For 7 mercury-doped crystals we calculated the distance to the site's neighbours, change in volume per atom and substitution energy with LDA in CP2K 2026.2. The values are set out in the following table.

| crystal | crystal structure | defect | mean distance to neighbours (Å) | change in volume (%) | substitution energy (eV) |
|---|---|---|---|---|---|
| AlSb | Pa-3 | Hg-doped, cell of 32 atoms | 2.790 | 0.378 | 0.5 |
| AlAgTe2 | I-42d | Hg-doped, cell of 32 atoms | 2.775 | 0.985 | 1.4 |
| GaAgTe2 | I-42d | Hg-doped, cell of 32 atoms | 2.772 | 0.890 | 0.9 |
| GaIn2SbAs2 | P3m1 | Hg-doped, cell of 24 atoms | 2.626 | 0.788 | 0.7 |
| ZnIn2Se4 | I-4 | Hg-doped, cell of 35 atoms | 2.625 | -0.627 | 1.6 |
| GaSe | R3m | Hg-doped, cell of 28 atoms | 2.612 | -0.212 | 1.2 |
| Al2PN | P3m1 | Hg-doped, cell of 36 atoms | 2.411 | 1.459 | 1.9 |

The substitution energy ranges from 0.5 eV for Hg-doped AlSb to 1.9 eV for Hg-doped Al2PN. The data suggest that the substitution energy is generally lower for crystals with a larger distance to the site's neighbours.

This does not hold for every pair. Hg-doped AlAgTe2 has the larger distance to the site's neighbours (2.775 Å against 2.626 Å for Hg-doped GaIn2SbAs2), yet its substitution energy is higher: 1.4 eV against 0.7 eV. Hg-doped AlSb and Hg-doped AlAgTe2 have nearly the same distance to the site's neighbours (2.790 Å and 2.775 Å) but clearly different substitution energies (0.5 eV and 1.4 eV).

The defects are neutral, and their energies are for atoms exchanged with the pure elements.